Using Quantum ESPRESSO and PBE, we calculated the formation energy, elastic constant C12 and longitudinal speed of sound of 6 crystals that contain sodium, and the table that follows lists them for each crystal.

```
crystal            formation energy (eV/atom)  C12 (GPa)  longitudinal speed of sound (km/s)
NaH (rock salt)                       -0.1924      12.96                                 5.9
NaLaSbI (P4/mmm)                      -1.1779      36.43                                 3.4
NaBr (rock salt)                      -1.6562       9.88                                 3.3
Na2NbSbO6 (Fm-3m)                     -1.9668      64.71                                 8.0
NaLiNb2O4 (P-3m1)                     -2.2980     106.51                                 7.1
NaLuO2 (I4_1/amd)                     -2.8609      81.24                                 5.2
```

There is a general tendency in the table for the formation energy to decrease as the elastic constant C12 increases. Contrary to this tendency, NaH has a higher elastic constant C12 than NaBr (12.96 GPa against 9.88 GPa), while its formation energy is higher (-0.1924 eV/atom against -1.6562 eV/atom). The formation energy is highest for NaH, at -0.1924 eV/atom, and lowest for NaLuO2, at -2.8609 eV/atom.